**Calculated band gaps of crystals of three elements**

I run HSE06+D3(BJ)-ATM calculations in the unnamed plane-wave code for 13 crystals of three elements, and the table shows the resulting band gaps. The structures come from an earlier relaxation with PBE, not with the method used here. Unlike the other columns, the mean atomic mass follows directly from the formula.

\begin{tabular}{lrr}
\hline
crystal & band gap (eV) & mean atomic mass (u) \\
\hline
KAlF4 (I-4m2) & 8.61 & 23.68 \\
Mg3ZnO4 (R-3m) & 4.88 & 25.29 \\
Sc6AlN7 (C2/m) & 1.20 & 28.20 \\
YSc4N5 (I4/mmm) & 0.94 & 33.88 \\
Sc4InN5 (I4/mmm) & 1.26 & 36.47 \\
Zr3TiO8 (Amm2) & 4.35 & 37.46 \\
Sc3InN4 (P4/mmm) & 1.39 & 38.21 \\
GaCuO2 (P6\_3/mmc) & 2.16 & 41.32 \\
BaTiO3 (P6\_3/mmc) & 3.26 & 46.64 \\
Y6AlN7 (C2/m) & 1.34 & 47.03 \\
SrRuO3 (Pnma) & 0.00 & 47.34 \\
Zr3HfO8 (P-4m2) & 5.75 & 48.35 \\
AlIn3P4 (Amm2) & 1.74 & 61.92 \\
\hline
\end{tabular}

The band gap ranges from 0.00 eV for SrRuO3 up to 8.61 eV for KAlF4. Here the band gap and the mean atomic mass seem unrelated, at least in any way the table makes clear. Of the crystals in the table, 5 contain nitrogen. Their mean band gap is 1.23 eV, against 3.84 eV for the others.